For 15 crystals of space group Pmm2, the mean nearest-neighbour distance and Debye temperature were calculated with EAM in LAMMPS and are given in the table.

```
crystal,mean nearest-neighbour distance (Å),elastic Debye temperature (K)
Fe3Co2Ni7,2.50,411.21
CoNiCu2,2.50,393.84
FeCoNi,2.50,369.07
FeNi6Pt,2.46,359.94
Fe2Co3Ni2Pd,2.51,350.68
Co3Ni2Pd3,2.58,332.30
Fe2Ni4PdPt,2.51,320.41
Co2Ni2CuPd3,2.56,318.13
CoNiPd2,2.57,311.93
NiCu2Pt,2.51,304.02
Fe4Ni2PdPt,2.56,302.40
FeNiPdPt,2.60,290.29
Fe3NiPdPt,2.54,287.30
Cu2AgAu,2.70,226.29
Ag2AuPd,2.81,224.88
```

On the whole, as mean nearest-neighbour distance rises, Debye temperature falls, with some departures. Compare Co3Ni2Pd3 with NiCu2Pt: mean nearest-neighbour distance 2.58 Å against 2.51 Å, Debye temperature 332.30 K against 304.02 K. The mean nearest-neighbour distance of Co3Ni2Pd3 is larger, yet its Debye temperature is higher. The mean nearest-neighbour distance hardly separates CoNiCu2 (2.50 Å) from NiCu2Pt (2.51 Å). Their Debye temperature does: 393.84 K against 304.02 K.